Point defects in crystals that contain niobium: substitution energy and change in volume per atom

This table covers 11 point defects in crystals that contain niobium. The columns give substitution energy and change in volume per atom, calculated with PET-MAD-S 1.6 in UPET 0.3.1.

```
crystal    crystal structure                      defect  substitution energy (eV)  change in volume (%)
Zr2NbN3                P-3m1   S-doped, cell of 24 atoms                       2.1                 3.843
LiNbS3                   R-3  Cd-doped, cell of 30 atoms                       1.0                 0.713
TaNbP2                  Imm2  Si-doped, cell of 36 atoms                       1.3                 0.365
Nb6SnPb                 Pm-3  In-doped, cell of 32 atoms                       0.6                 0.070
NbC                rock salt  Hf-doped, cell of 32 atoms                      −1.2                 0.032
Ta2NbIr              Heusler   W-doped, cell of 32 atoms                       0.1                −0.283
NbAl3                 I4/mmm  Zn-doped, cell of 36 atoms                       0.4                −0.295
NbAlRu2              Heusler  Si-doped, cell of 32 atoms                       0.6                −0.315
NbAl12                  Im-3  Zn-doped, cell of 26 atoms                       0.2                −0.452
TaNb2VN4                Pmm2  Ti-doped, cell of 32 atoms                      −1.0                −0.769
Li2NbBiO6                 R3  Mo-doped, cell of 40 atoms                      −5.7                −1.067
```

S-doped Zr2NbN3 has the highest substitution energy in the table, 2.1 eV. The lowest substitution energy belongs to Mo-doped Li2NbBiO6, with −5.7 eV. A higher substitution energy mostly goes with a larger change in volume per atom. Si-doped NbAlRu2 does not follow this. Its substitution energy is higher than that of Hf-doped NbC, 0.6 eV against −1.2 eV. Yet its change in volume per atom is smaller: −0.315 % against 0.032 %. The defects are neutral. Their energies are for atoms exchanged with the pure elements.